Table 1 lists the band gap and mean nearest-neighbour distance of 10 films that contain cadmium. I calculated all values with PBE in VASP.

| crystal | crystal structure | film | band gap (eV) | mean nearest-neighbour distance (Å) |
|---|---|---|---|---|
| ZnCd2SeS2(010) | Imm2 | 4.1 Å | 1.85 | 2.41 |
| Li3CdAg2(001) | – | 9 Å, Cd at the surface | 0.00 | 2.79 |
| CdPt2Sn(11-20) | P-6m2 | 8.3 Å | 0.00 | 2.71 |
| Zn4CdTe2S3(11-20) | R3m | 6.2 Å | 1.87 | 2.39 |
| Mg2Cd(001) | Cmcm | 10.1 Å | 0.00 | 3.08 |
| Cd4HgS5(11-20) | R3m | 6.3 Å | 1.52 | 2.51 |
| La2CdCu2(100) | Cmmm | 8.7 Å | 0.00 | 2.79 |
| ZnCdSeS(11-20) | P3m1 | 4.1 Å | 2.49 | 2.36 |
| SrCdSi3(100) | I4mm | 4.6 Å | 0.00 | 2.66 |
| Li2ZnCdP2(11-20) | R3m | 4.2 Å | 1.43 | 2.45 |

On the whole, the mean nearest-neighbour distance falls as the band gap rises: where the band gap is larger, the mean nearest-neighbour distance is mostly smaller. The trend breaks down for Cd4HgS5(11-20) relative to Li2ZnCdP2(11-20). Its band gap is larger, at 1.52 eV against 1.43 eV, but its mean nearest-neighbour distance is larger, at 2.51 Å against 2.45 Å.